For 18 films that contain copper, the net spin moment per atom, work function, density of states near the Fermi level and surface energy given below were computed with GPAW at the PBE level.

\begin{tabular}{lrrrrrr}
\hline
crystal & crystal structure & film & net moment per atom (μB) & work function (eV) & DOS within 0.2 eV of the Fermi level (states/eV per atom) & surface energy (J/m²) \\
\hline
Al3CoCuRu(010) & Amm2 & 4.1 Å & 0.1 & 4.67 & 0.83 & 1.821 \\
CuRh2(101) & I4/mcm & 9.1 Å & 0.1 & 4.62 & 1.75 & 1.457 \\
FeCuSe2(11-20) & P3m1 & 5.9 Å & 0.6 & 5.31 & 0.50 & 0.132 \\
CoCu(10-10) & P-3m1 & 8.7 Å & 0.8 & 4.74 & 0.70 & 1.805 \\
CoCuAg(010) & P2\_1/m & 6.7 Å & 0.6 & 4.22 & 0.82 & 1.466 \\
NiCu(11-20) & R-3m & 6.3 Å & 0.2 & 4.55 & 1.07 & 1.949 \\
Ni3Cu(100) & I4/mmm & 3.5 Å & 0.5 & 4.90 & 1.56 & 1.976 \\
MnCu5(001) & P2/m & 19.0 Å & 0.6 & 4.62 & 0.45 & 1.254 \\
Fe2CoCu(110) & Pmmm & 4.2 Å & 1.8 & 4.74 & 1.15 & 1.913 \\
Co2Cu4Ag(100) & C2/m & 10.5 Å & 0.5 & 4.54 & 0.76 & 1.696 \\
MnAlInCu(110) & P4mm & 4.2 Å & 0.9 & 4.26 & 0.65 & 0.988 \\
Co2Cu(110) & I4/mmm & 3.6 Å & 1.2 & 4.73 & 1.34 & 2.072 \\
NiCuRu(110) & I4mm & 7.3 Å & 0.3 & 4.77 & 1.31 & 2.180 \\
Co9Cu(010) & Amm2 & 12.5 Å & 1.5 & 4.47 & 0.90 & 2.548 \\
Co3NiCu2(100) & C2/m & 8.3 Å & 0.9 & 4.98 & 1.31 & 1.767 \\
CoNiCu(11-20) & P3m1 & 3.8 Å & 0.9 & 4.39 & 1.24 & 2.055 \\
ZrTiCu2(110) & P4/mmm & 8.9 Å & 0.1 & 3.79 & 1.18 & 1.615 \\
FeCu3(110) & P4/mmm & 5.4 Å & 0.7 & 4.46 & 0.75 & 1.656 \\
\hline
\end{tabular}

The mean net spin moment per atom is 0.9 μB for the 9 crystals that contain cobalt and 0.4 μB for all others. No consistent trend connects the net spin moment per atom with the surface energy in the present data.